## Results for point defects in crystals that contain hafnium: density of states near the Fermi level and defect formation energy

Using GPAW 26.7.0, PBEsol calculations were carried out for 9 point defects in crystals that contain hafnium. The table holds their calculated density of states near the Fermi level and defect formation energy.

| crystal | crystal structure | defect | DOS within 0.4 eV of the Fermi level (states/eV per atom) | defect formation energy (eV) |
|---|---|---|---|---|
| HfMoPb2S4 | P-6m2 | Mo vacancy, cell of 31 atoms | 0.52 | 3.820 |
| Hf3Ti2Ga3 | P6_3/mcm | Ga-on-Hf antisite, cell of 32 atoms | 0.83 | 0.700 |
| HfTa2C3 | P-3m1 | Ta-on-Hf antisite, cell of 48 atoms | 0.27 | 0.761 |
| Zr2Hf2C3 | R3m | C vacancy (site 3 of 3), cell of 27 atoms | 0.44 | 1.800 |
| ZrHfAl4C5 | R3m | Hf-on-Al antisite (site 2 of 4), cell of 33 atoms | 0.12 | -0.424 |
| ZrHfN2 | P-6m2 | Hf vacancy, −1.2% biaxial strain in the (0001) plane, cell of 35 atoms | 0.27 | 4.237 |
| HfTiSi4 | Amm2 | Si vacancy (site 3 of 4), cell of 29 atoms | 0.29 | 1.579 |
| HfSi2 | Cmcm | Hf vacancy, cell of 29 atoms | 0.22 | 3.097 |
| ZrHf2C3 | P-3m1 | Hf vacancy, cell of 23 atoms | 0.30 | 9.788 |

The density of states near the Fermi level was highest for the Ga-on-Hf antisite in Hf3Ti2Ga3, with 0.83 states/eV per atom, and lowest for the Hf-on-Al antisite in ZrHfAl4C5, with 0.12 states/eV per atom. In this set, the density of states near the Fermi level did not follow the defect formation energy in any clear way. All defects were treated as neutral. Defect energies were computed for atoms exchanged with the pure elements.